Crystals of four elements: mean nearest-neighbour distance and effective electron mass

Below are the mean nearest-neighbour distance and effective electron mass of 10 crystals of four elements. All values come from calculations with AM05 in VASP 6.6.1.

| crystal | mean nearest-neighbour distance (Å) | electron mass (mₑ) |
|---|---|---|
| Ba2TiSnO6 (P4/mmm) | 2.170 | 0.39 |
| ZrAl2PbO6 (P4/mmm) | 1.984 | 0.69 |
| Ba2TiPbO6 (P4/mmm) | 2.180 | 0.29 |
| ZnWPb2O6 (Fm-3m) | 2.114 | 1.32 |
| TaAlGe2O6 (Fm-3m) | 2.044 | 0.28 |
| ZrHfSn2O8 (Pmm2) | 1.977 | 0.91 |
| NaLiSO (P3m1) | 2.018 | 0.58 |
| Ga2CuPS2 (I-4m2) | 2.302 | 0.13 |
| NbInPb2O6 (Amm2) | 2.031 | 0.85 |
| Ca2ZrSnO6 (P4/mmm) | 2.188 | 0.33 |

The largest mean nearest-neighbour distance in the table belongs to Ga2CuPS2 (2.302 Å), the smallest to ZrHfSn2O8 (1.977 Å). Where the effective electron mass is larger, the mean nearest-neighbour distance is usually smaller. An exception is ZnWPb2O6 against ZrAl2PbO6: ZnWPb2O6 has the larger effective electron mass of the two (1.32 mₑ against 0.69 mₑ), yet its mean nearest-neighbour distance of 2.114 Å is larger than that of ZrAl2PbO6 (1.984 Å). It remains open from calculations of this kind whether all these crystals can be made, since some exist only on paper.